### Calculated volume per atom, formation energy and density of states near the Fermi level for crystals of space group F-43m

r2SCAN+rVV10 calculations with the unnamed code were performed for 7 crystals of space group F-43m, and the resulting volume per atom, formation energy and density of states near the Fermi level are given in the table. The mean atomic mass is not a calculated result but follows directly from the chemical formula.

```
crystal   volume per atom (Å³)  formation energy (eV/atom)  mean atomic mass (u)  DOS within 0.2 eV of the Fermi level (states/eV per atom)
ZrNi5                   12.045                     -0.2905                  64.1                                                      1.033
TiAlCuIr                13.808                     -0.7115                  82.7                                                      0.774
TiAlNiCu                12.793                     -0.5053                  49.3                                                      0.475
HfNi5                   11.894                     -0.3073                  78.7                                                      0.986
TiAlCuPt                14.159                     -0.7655                  83.4                                                      0.360
TiAlCuRh                13.708                     -0.6678                  60.3                                                      0.742
TiNi5                   11.300                     -0.1989                  56.9                                                      0.969
```

A broad inverse correlation between formation energy and volume per atom is observed, with a higher formation energy mostly going together with a smaller volume per atom. An exception is provided by ZrNi5 and HfNi5: ZrNi5 has the higher formation energy (-0.2905 eV/atom against -0.3073 eV/atom), yet its volume per atom is larger (12.045 Å³ against 11.894 Å³).